Crystals of space group C2/m, calculated band gaps

We ran rSCAN calculations in VASP for 7 crystals of space group C2/m and report their band gaps in the following table. The geometries used here come from an earlier relaxation with r2SCAN. The mean atomic mass is listed for reference and follows from the formula, not from any calculation.

```json
[
  {"crystal": "TaNb4As5", "mean atomic mass (u)": 93, "band gap (eV)": 0.00},
  {"crystal": "BaSbO3", "mean atomic mass (u)": 61, "band gap (eV)": 0.92},
  {"crystal": "In4GeO8", "mean atomic mass (u)": 51, "band gap (eV)": 1.64},
  {"crystal": "Ga4GeO8", "mean atomic mass (u)": 37, "band gap (eV)": 2.93},
  {"crystal": "ScTaO4", "mean atomic mass (u)": 48, "band gap (eV)": 4.09},
  {"crystal": "Sr2Nb2O7", "mean atomic mass (u)": 43, "band gap (eV)": 4.49},
  {"crystal": "Al4GeO8", "mean atomic mass (u)": 24, "band gap (eV)": 4.73}
]
```

As a rule, the mean atomic mass tends to be lower where the band gap is larger. Compare ScTaO4 and Ga4GeO8: ScTaO4 has a larger band gap, 4.09 eV against 2.93 eV, and still its mean atomic mass of 48 u is higher than the 37 u of Ga4GeO8. The series Al4GeO8 4.73 eV, Ga4GeO8 2.93 eV, In4GeO8 1.64 eV replaces one element by the next heavier member of its group, and the band gap drops each time.